Crystals of space group P4/mmm that contain nitrogen compared by shear modulus, elastic constant C13, lattice parameter a and elastic constant C33

For 7 crystals of space group P4/mmm that contain nitrogen, shear modulus, elastic constant C13, lattice parameter a and elastic constant C33 were computed using PBE in SIESTA 5.4.2, and the results are collected below.

| crystal | shear modulus (GPa) | C13 (GPa) | a (Å) | C33 (GPa) |
|---|---|---|---|---|
| Li5GaTeN2 | 21.04 | 22 | 4.41 | 135 |
| La2PN | 53.55 | 39 | 4.05 | 167 |
| Cr2FeRuN | 167.34 | 163 | 3.81 | 560 |
| YAlN2 | 132.70 | 95 | 3.27 | 325 |
| HfTiN2 | 167.73 | 109 | 3.13 | 574 |
| ScGaN2 | 133.90 | 127 | 3.13 | 310 |
| ScAlN2 | 170.06 | 127 | 3.06 | 371 |

The lattice parameter a ranges from 3.06 Å for ScAlN2 to 4.41 Å for Li5GaTeN2. The lattice parameter a mostly runs against the shear modulus here, with some exceptions. Not every pair fits. Cr2FeRuN has 167.34 GPa for the shear modulus and YAlN2 has 132.70 GPa, but the lattice parameter a of Cr2FeRuN (3.81 Å) is larger than that of YAlN2 (3.27 Å).